The table below lists the band gap and lattice parameter a of 10 crystals of space group P4/nmm that contain sulfur, which we calculate with LDA in GPAW. We take the mean atomic mass from the formula, not from the calculations.

\begin{tabular}{lrrr}
\hline
crystal & band gap (eV) & a (Å) & mean atomic mass (u) \\
\hline
NaLiS & 3.19 & 3.9321 & 21 \\
HfSiS & 0.00 & 3.4786 & 80 \\
BaCuSF & 1.44 & 3.9989 & 63 \\
ZrS & 0.00 & 3.5496 & 62 \\
KLiS & 3.25 & 4.1988 & 26 \\
BaAgSF & 1.41 & 4.1502 & 74 \\
NiS & 0.00 & 3.6300 & 45 \\
RbLiS & 2.90 & 4.3012 & 41 \\
NaCuS & 0.43 & 3.8060 & 40 \\
ZrSiS & 0.00 & 3.4916 & 50 \\
\hline
\end{tabular}

Crystals with a larger band gap mostly have a larger lattice parameter a as well. One departure is seen for NaLiS, whose band gap of 3.19 eV is larger than the 1.41 eV of BaAgSF, while its lattice parameter a of 3.9321 Å is smaller than the 4.1502 Å of BaAgSF. LDA usually gives band gaps that are smaller than the measured values.